**Computed minimum direct gap, effective hole mass and lattice parameter a, crystals of space group P6_3mc**

For 17 crystals of space group P6_3mc, the table gives the minimum direct gap, effective hole mass and lattice parameter a as calculated with LDA in CP2K. We take the mean atomic mass from the formula, not from the calculations.

| crystal | mean atomic mass (u) | minimum direct gap (eV) | hole mass (mₑ) | a (Å) |
|---|---|---|---|---|
| SnO2 | 50 | 1.4 | 0.63 | 3.19 |
| SnC | 65 | 2.3 | 0.34 | 3.50 |
| YInCO | 58 | 1.3 | 0.51 | 3.55 |
| Al2SeS | 41 | 2.2 | 0.47 | 3.60 |
| GaInS2 | 62 | 0.9 | 0.27 | 3.67 |
| ZnS | 49 | 2.1 | 0.37 | 3.75 |
| GaInSeS | 74 | 0.7 | 0.22 | 3.77 |
| CaGaAsO | 50 | 1.7 | 0.21 | 3.86 |
| Al2TeSe | 65 | 1.2 | 0.32 | 3.87 |
| Ga2TeSe | 87 | 0.3 | 0.15 | 3.89 |
| ZnHgS2 | 83 | 0.3 | 0.14 | 3.91 |
| CaInAsO | 61 | 0.8 | 0.20 | 3.99 |
| MgS | 28 | 3.1 | 0.66 | 4.00 |
| MgCd2S3 | 58 | 1.4 | 0.39 | 4.08 |
| CdS | 72 | 0.9 | 0.25 | 4.10 |
| CdI2 | 122 | 2.2 | 0.92 | 4.20 |
| HgPbTe2 | 166 | 0.6 | 0.38 | 4.53 |

Most crystals that have a larger effective hole mass also show a larger minimum direct gap. The tendency does not hold for HgPbTe2 and CaGaAsO. With 0.38 mₑ against 0.21 mₑ, HgPbTe2 has the larger effective hole mass, yet its minimum direct gap (0.6 eV) is smaller than that of CaGaAsO (1.7 eV). We see the same break for SnO2 compared with SnC. The effective hole mass of SnO2 is larger, at 0.63 mₑ against 0.34 mₑ for SnC, while its minimum direct gap is smaller, at 1.4 eV against 2.3 eV. For the 4 crystals that contain gallium, the mean effective hole mass is 0.21 mₑ. For all others it is 0.43 mₑ.

Keep in mind that the calculations do not tell us which of these crystals can be made. Some of them exist only on paper.